Computed distance to the site's neighbours and maximum gap near the Fermi level for a set of point defects in crystals that contain indium

The following table summarises calculated distance to the site's neighbours and maximum gap near the Fermi level for 11 point defects in crystals that contain indium, obtained with r2SCAN in the unnamed plane-wave code.

\begin{tabular}{lrrrr}
\hline
crystal & crystal structure & defect & mean distance to neighbours (Å) & max. gap near the Fermi level (eV) \\
\hline
ScGaIn2O6 & R3 & Si-doped, cell of 40 atoms & 1.8435 & 2.90 \\
TaInO4 & P2/c & Zn-doped, cell of 24 atoms & 2.1183 & 4.22 \\
AlInP2 & P3m1 & Mg-doped, cell of 32 atoms & 2.5168 & 1.87 \\
ScAl2In3N6 & P31m & Sn-doped, cell of 36 atoms & 2.0753 & 1.61 \\
InP & wurtzite & 12.5\% Sb & 2.7430 & 0.63 \\
NbInO4 & P2/c & Ga-doped, cell of 24 atoms & 2.0369 & 3.73 \\
In2AsP & Pmn2\_1 & Si-doped, cell of 32 atoms & 2.5603 & 0.50 \\
In2S3 & R-3c & 6.25\% Y & 2.7146 & 1.18 \\
Sc3In2N5 & R-3m & Cd-doped, cell of 30 atoms & 2.3959 & 1.66 \\
GaInAsP & Cm & Zn-doped, cell of 36 atoms & 2.3882 & 0.81 \\
InS & Pnnm & Ga-doped, cell of 32 atoms & 2.4446 & 1.85 \\
\hline
\end{tabular}

On the whole, the distance to the site's neighbours runs against the maximum gap near the Fermi level, with crystals of larger maximum gap near the Fermi level mostly showing a smaller distance to the site's neighbours. Comparing Mg-doped AlInP2 with Sn-doped ScAl2In3N6 shows a departure from the tendency: Mg-doped AlInP2 has the larger maximum gap near the Fermi level (1.87 eV versus 1.61 eV) but the larger distance to the site's neighbours (2.5168 Å versus 2.0753 Å). At 4.22 eV, the maximum gap near the Fermi level of Zn-doped TaInO4 is largest among these crystals, and at 0.50 eV, that of Si-doped In2AsP is smallest.